**Computed density, transverse speed of sound and mean nearest-neighbour distance for a set of crystals of four elements**

The table lists the density, transverse speed of sound and mean nearest-neighbour distance of 12 crystals of four elements. All values were calculated with Stillinger-Weber in LAMMPS 22 Jul 2025.

```
crystal	structure	density (g/cm³)	transverse speed of sound (km/s)	mean nearest-neighbour distance (Å)
CdHg4Te4S	Cm	7.615	1.454	2.69
Zn2Hg2Se3S	Pm	6.753	1.950	2.45
Zn3Hg3TeS5	P3m1	6.326	2.152	2.42
Zn3Hg2Se3S2	R3m	6.303	2.051	2.46
ZnCdHg2S4	Amm2	6.205	2.096	2.44
Zn2CdTe2Se	P3m1	5.698	2.033	2.58
Cd8Te4SeS3	P3m1	5.570	2.148	2.61
Zn2Cd2Se3S	Pm	5.307	2.536	2.45
Zn4TeSe2S	I-42m	5.110	2.560	2.43
Zn4Cd2Se3S3	Cm	4.954	2.663	2.42
Zn6CdHgS8	P3m1	4.750	2.459	2.36
Zn4CdSeS4	Cm	4.497	2.645	2.38
```

Where the density is higher, the transverse speed of sound is usually lower. Zn3Hg3TeS5 runs against this tendency when compared with Zn2CdTe2Se. Its density is higher, with 6.326 g/cm³ as opposed to 5.698 g/cm³. Its transverse speed of sound, however, is higher, with 2.152 km/s as opposed to 2.033 km/s. The transverse speed of sound ranges from 1.454 km/s for CdHg4Te4S to 2.663 km/s for Zn4Cd2Se3S3.